For 8 crystals that contain platinum we ran PBEsol calculations in VASP. The table shows the resulting density, mean nearest-neighbour distance and maximum atomic spin moment.

| crystal | density (g/cm³) | mean nearest-neighbour distance (Å) | max. spin moment of an atom (μB) |
|---|---|---|---|
| Fe3Ni2Pt (C2/m) | 11.372 | 2.4901 | 2.65 |
| Co5Pt3SiGe3 (P3m1) | 12.310 | 2.3853 | 0.65 |
| Fe3CoNiPt (Pm) | 11.267 | 2.4245 | 2.67 |
| Ni3Pd2Pt3 (Pmmm) | 15.249 | 2.6106 | 0.72 |
| Y2Fe2Ni6CuPt (P-6m2) | 8.962 | 2.4770 | 2.61 |
| CoNi2Pt2 (R3m) | 14.954 | 2.5369 | 1.83 |
| CoCuPt (P6_3/mmc) | 13.867 | 2.4463 | 1.86 |
| Mn2Ni3Pt3 (P4mm) | 14.182 | 2.5373 | 3.47 |

Crystals with a larger mean nearest-neighbour distance tend to have a higher density as well, though not in every case. Compare Y2Fe2Ni6CuPt with Co5Pt3SiGe3: Y2Fe2Ni6CuPt has a larger mean nearest-neighbour distance (2.4770 Å versus 2.3853 Å), and still its density of 8.962 g/cm³ is lower than the 12.310 g/cm³ of Co5Pt3SiGe3. The largest mean nearest-neighbour distance in the table belongs to Ni3Pd2Pt3 (2.6106 Å). The smallest mean nearest-neighbour distance belongs to Co5Pt3SiGe3 (2.3853 Å).